Calculated density, mean nearest-neighbour distance and formation energy for crystals of four elements

For 15 crystals of four elements, the density, mean nearest-neighbour distance and formation energy were calculated with PBE+D3(BJ) using VASP 6.6.1, and the results are collected in the table below. The mean atomic mass is not a calculated result but follows directly from the chemical formula.

| crystal | structure | density (g/cm³) | mean nearest-neighbour distance (Å) | formation energy (eV/atom) | mean atomic mass (u) |
|---|---|---|---|---|---|
| AlGa3B2P6 | P-6m2 | 3.5 | 2.1878 | 0.3206 | 36.97 |
| Ti2ReMoS8 | Pmm2 | 5.0 | 2.3883 | −1.0363 | 52.86 |
| Cd3Bi2S2Cl8 | C2/m | 4.7 | 2.6162 | −0.9684 | 73.53 |
| Sn4Te2Se5S | P3m1 | 6.1 | 2.7599 | −0.2978 | 96.41 |
| Re2WSnTe8 | Pm | 9.2 | 2.7499 | 0.0783 | 141.31 |
| In3Sb3SeS8 | Cm | 5.0 | 2.6232 | −0.4890 | 69.68 |
| ZrHfMo2S8 | Pm | 5.2 | 2.4751 | −1.1608 | 59.84 |
| Zr4Hf3TaS16 | P3m1 | 5.2 | 2.5370 | −1.5947 | 66.43 |
| Hf2TiSnS8 | Cm | 5.1 | 2.4897 | −1.2932 | 65.00 |
| BiPTe2S | R3m | 6.7 | 2.8135 | −0.0769 | 105.44 |
| Pt4Te4Se3S | P3m1 | 10.1 | 2.5983 | −0.3750 | 129.97 |
| TiSnTe2Se2 | Pm | 6.0 | 2.6559 | −0.5315 | 96.62 |
| HfVPtTe6 | P3m1 | 8.4 | 2.7560 | −0.4701 | 132.23 |
| Mg2Cd2TeS3 | P3m1 | 4.0 | 2.5223 | −0.9352 | 62.15 |
| ZrHfSe3O3 | Pm | 6.3 | 2.0946 | −1.5966 | 69.33 |

Of the crystals listed, Pt4Te4Se3S has the highest density, at 10.1 g/cm³, and AlGa3B2P6 the lowest density, at 3.5 g/cm³. Crystals with a higher mean atomic mass tend, on the whole, to have a higher density as well. One departure from the trend involves Cd3Bi2S2Cl8 and ZrHfMo2S8. The mean atomic mass is 73.53 u for Cd3Bi2S2Cl8 and 59.84 u for ZrHfMo2S8, whereas the density is 4.7 g/cm³ and 5.2 g/cm³ respectively, so the density of Cd3Bi2S2Cl8 is lower despite its higher mean atomic mass. Cd3Bi2S2Cl8 has heavier atoms than ZrHfMo2S8, yet each occupies 26.1 Å³ on average against 19.0 Å³. This larger volume per atom accounts for its lower density. The 7 crystals that contain tellurium have a mean density of 7.2 g/cm³, against 5.0 g/cm³ for the rest.